The table covers 18 crystals of space group R3m. Its columns give the density and mean nearest-neighbour distance, computed with LDA in SIESTA 5.4.2. Unlike the other values, the mean atomic mass is simply worked out from the formula.

<table>
<tr><th>crystal</th><th>density (g/cm³)</th><th>mean atomic mass (u)</th><th>mean nearest-neighbour distance (Å)</th></tr>
<tr><td>ZnHg2PbTe4</td><td>7.1</td><td>148.02</td><td>2.7757</td></tr>
<tr><td>Hg5TeSe2S2</td><td>8.0</td><td>135.26</td><td>2.5991</td></tr>
<tr><td>Au4GeC2</td><td>13.8</td><td>126.36</td><td>2.2718</td></tr>
<tr><td>BiSb3Te5S</td><td>6.8</td><td>124.43</td><td>2.9851</td></tr>
<tr><td>ZnHgTeSe</td><td>7.0</td><td>118.14</td><td>2.5816</td></tr>
<tr><td>InAuIN</td><td>9.2</td><td>113.17</td><td>2.5127</td></tr>
<tr><td>GaIn3As4</td><td>5.6</td><td>89.23</td><td>2.5571</td></tr>
<tr><td>In4GeC2</td><td>6.7</td><td>79.42</td><td>2.3953</td></tr>
<tr><td>Zr2Hf2C3N</td><td>10.1</td><td>73.68</td><td>2.2689</td></tr>
<tr><td>AlIn3AsP3</td><td>4.6</td><td>67.41</td><td>2.4947</td></tr>
<tr><td>AlGaIn2AsP3</td><td>4.4</td><td>61.77</td><td>2.4293</td></tr>
<tr><td>ZrSi4Ge4C</td><td>4.4</td><td>50.61</td><td>2.2542</td></tr>
<tr><td>Si3Ge2SnC2</td><td>4.9</td><td>46.53</td><td>2.1344</td></tr>
<tr><td>TiNbSiC</td><td>5.7</td><td>45.22</td><td>2.2598</td></tr>
<tr><td>Zn3GaInO6</td><td>6.3</td><td>43.33</td><td>1.9549</td></tr>
<tr><td>LiYNCl</td><td>3.9</td><td>36.33</td><td>2.3607</td></tr>
<tr><td>LiGaNCl</td><td>4.1</td><td>31.53</td><td>2.1329</td></tr>
<tr><td>GaB4PN4</td><td>4.2</td><td>20.00</td><td>1.6215</td></tr>
</table>

Au4GeC2 has the highest density in the table, at 13.8 g/cm³. LiYNCl has the lowest density, at 3.9 g/cm³. Here mean atomic mass and density mostly rise together. A higher mean atomic mass usually comes with a higher density. Compare BiSb3Te5S and Zr2Hf2C3N. BiSb3Te5S has the higher mean atomic mass, 124.43 u against 73.68 u. But its density, 6.8 g/cm³, is lower than the 10.1 g/cm³ of Zr2Hf2C3N. BiSb3Te5S has the heavier atoms, yet it is the less dense of the two. The reason is space. Its volume per atom is 30.18 Å³, against 12.09 Å³ for Zr2Hf2C3N. Density is mean atomic mass over volume per atom, so this settles it. For the 3 crystals that contain phosphorus, the density averages 4.4 g/cm³. For all the others it averages 6.9 g/cm³.